The table lists 13 crystals that contain carbon with their refractive index, static permittivity and band gap. All values were calculated with PBEsol in the unnamed plane-wave code.

```
crystal,long-wavelength refractive index,static relative permittivity,band gap (eV)
SiC2N4 (Pn-3m),1.62,4.67,4.225
CuBC4N4 (P-43m),1.81,3.41,3.321
SrC2 (C2/m),1.92,8.99,2.262
BaC2 (C2/m),1.93,10.62,2.010
AgCSN (R3m),1.95,5.69,2.124
CaC2 (C2/m),2.02,9.23,2.055
Y2CN2O2 (P-3m1),2.03,11.41,3.906
MgC2 (C2/m),2.17,12.71,2.153
ZnCN2 (R-3m),2.24,17.00,1.999
LaCS (C2/m),2.67,17.00,1.340
Si4GeC5 (I-4),2.70,10.61,1.357
GeC (R3m),2.84,11.09,1.899
HfSi7C8 (Pm),2.93,12.62,1.690
```

Of all crystals here, HfSi7C8 has the highest refractive index. Its value is 2.93. The lowest refractive index belongs to SiC2N4, with 1.62. The refractive index and the band gap tend to move in opposite ways. A higher refractive index usually comes with a smaller band gap. Among the departures from this tendency is Y2CN2O2. Its refractive index of 2.03 exceeds the 1.93 of BaC2, whereas its band gap (3.906 eV) is larger than the 2.010 eV found for BaC2. The refractive index is almost equal for CaC2 (2.02) and Y2CN2O2 (2.03). The band gap is not: 2.055 eV for CaC2, 3.906 eV for Y2CN2O2. Group the crystals that contain nitrogen. There are 5 of them, with a mean refractive index of 1.93. The others average 2.40.